For 8 crystals of space group C2, I calculated the formation energy and band gap with PBEsol, using the unnamed code. The values are collected below.

| crystal | formation energy (eV/atom) | band gap (eV) |
|---|---|---|
| Pd5PtC2 | 0.1492 | 0.0 |
| Cd2Si2Sb3P | 0.0340 | 0.4 |
| GaPSe2S2 | −0.3495 | 1.5 |
| LuScGe2O7 | −2.6227 | 4.0 |
| In2CuAgTe2Se2 | −0.2872 | 0.0 |
| HfTiSi2Ge2 | −0.5509 | 0.0 |
| GeSnO4 | −1.4740 | 2.5 |
| ScInSi2O7 | −2.7778 | 3.6 |

The highest formation energy in the table belongs to Pd5PtC2 (0.1492 eV/atom), and the lowest to ScInSi2O7 (−2.7778 eV/atom). Crystals with a larger band gap tend to have a lower formation energy, although the trend is not strict. One departure from the trend: Cd2Si2Sb3P has a larger band gap than HfTiSi2Ge2 (0.4 eV versus 0.0 eV), while its formation energy is higher (0.0340 eV/atom versus −0.5509 eV/atom). For the 3 crystals that contain oxygen, the formation energy averages −2.2915 eV/atom. The remaining crystals average −0.2009 eV/atom.